This log entry collects the density of states near the Fermi level and work function of 11 films with (100) faces, calculated at the PBEsol level in VASP.

```
crystal          crystal structure                     film  DOS within 0.2 eV of the Fermi level (states/eV per atom)  work function (eV)
Al2CoNi(100)                  Pmma                    4.0 Å                                                        0.8                 4.8
GaNi2Sb(100)                Pmn2_1                    3.6 Å                                                        0.8                 4.5
Ta5Al6Ga9(100)                   –  10 Å, Al at the surface                                                        0.4                 4.5
Ti2Ge2SnSb(100)                  –   7 Å, Sn at the surface                                                        0.9                 4.2
TaWMo(100)                       –   8 Å, Mo at the surface                                                        1.0                 4.2
TaNb3N4(100)                  Imm2                    7.4 Å                                                        0.5                 4.1
TaMo(100)                     Cmmm                    9.6 Å                                                        1.2                 4.0
Hf4CN(100)                    Cmmm                    3.8 Å                                                        0.9                 3.9
TiMoSi2(100)                  Imm2                    7.7 Å                                                        0.6                 3.9
BaIn4(100)                  I4/mmm                    7.4 Å                                                        0.7                 3.9
Hf2Pd(100)                       –   8 Å, Pd at the surface                                                        0.8                 3.8
```

Range of density of states near the Fermi level: from 0.4 states/eV per atom for Ta5Al6Ga9(100) up to 1.2 states/eV per atom for TaMo(100). Plotted against each other, work function and density of states near the Fermi level scatter without a clear trend in this set.